Using SevenNet 0.13.0 with SevenNet-l3i5+D3(BJ), the Poisson's ratio and formation energy were calculated for 16 crystals that contain yttrium, and the results are collected below.

| crystal | Poisson's ratio | formation energy (eV/atom) |
|---|---|---|
| YInH6O6 (P-6) | 0.434 | -1.56 |
| LuYO3 (P3m1) | 0.368 | -3.65 |
| YAlN2 (P-6m2) | 0.362 | -1.14 |
| YTaBr4Cl4 (P2) | 0.320 | -1.63 |
| Y2ScInO6 (R3) | 0.319 | -3.11 |
| LaY2AlO6 (R3) | 0.312 | -3.40 |
| YTaIBr7 (P1) | 0.300 | -1.43 |
| YScO3 (Pnma) | 0.300 | -3.63 |
| La2YScO6 (R3) | 0.297 | -3.56 |
| LaYI6 (R3) | 0.296 | -1.79 |
| Y4HfTi3O14 (R-3m) | 0.288 | -3.45 |
| Y6TaNbO14 (C2/m) | 0.283 | -3.40 |
| YAl2InO6 (Imm2) | 0.282 | -2.84 |
| Y4Hf3TiO14 (R-3m) | 0.281 | -3.57 |
| YInN2 (C2/m) | 0.276 | -0.88 |
| YSc4N5 (R-3m) | 0.211 | -2.04 |

The formation energy and the Poisson's ratio of these crystals do not appear to be related in any systematic way. The Poisson's ratio ranges from 0.211 for YSc4N5 to 0.434 for YInH6O6.

The calculations say nothing about whether each of these crystals can be produced. A number of them exist on paper only.